Using Quantum ESPRESSO 7.5 at the LDA level, we computed the minimum direct gap and formation energy of 12 crystals that contain indium. The table collects these results. The column with the mean atomic mass comes straight from the formula, not from the calculations.

```
crystal      structure  minimum direct gap (eV)  formation energy (eV/atom)  mean atomic mass (u)
MgGaInO4           R3m                    2.438                      -2.343                 38.98
Sc2Al2InN5        C2/m                    1.515                      -1.471                 32.87
AlGa4InN6           Cm                    1.723                      -0.812                 42.06
Al2Ga2InP5        Imm2                    1.367                      -0.433                 46.31
Sc2AlInO6           R3                    3.769                      -3.248                 32.77
AlInS3        P6_3/mmc                    1.176                      -0.865                 47.60
AlGaIn6N8         P3m1                    0.411                      -0.449                 56.11
ScGaIn4N6         P3m1                    0.489                      -0.574                 54.83
AlGaIn4N6         P3m1                    0.402                      -0.492                 53.34
Al3In2As3P2        R3m                    0.828                      -0.364                 59.73
AlInAsP             Pm                    0.944                      -0.347                 61.92
GaIn2AsP2         P3m1                    0.360                      -0.248                 72.71
```

In most cases, the crystal with the higher mean atomic mass also has the higher formation energy. ScGaIn4N6 and Al2Ga2InP5 go against this. The mean atomic mass is higher for ScGaIn4N6 (54.83 u) than for Al2Ga2InP5 (46.31 u), whereas the formation energy of ScGaIn4N6, -0.574 eV/atom, is lower than that of Al2Ga2InP5, -0.433 eV/atom.

The formation energy is highest for GaIn2AsP2, at -0.248 eV/atom, and lowest for Sc2AlInO6, at -3.248 eV/atom. If we take only the 3 crystals that contain scandium, we find a mean formation energy of -1.764 eV/atom, compared with -0.706 eV/atom for all others. Sc2Al2InN5 (32.87 u) and Sc2AlInO6 (32.77 u) are close in mean atomic mass, yet they stand well apart in formation energy, at -1.471 eV/atom and -3.248 eV/atom.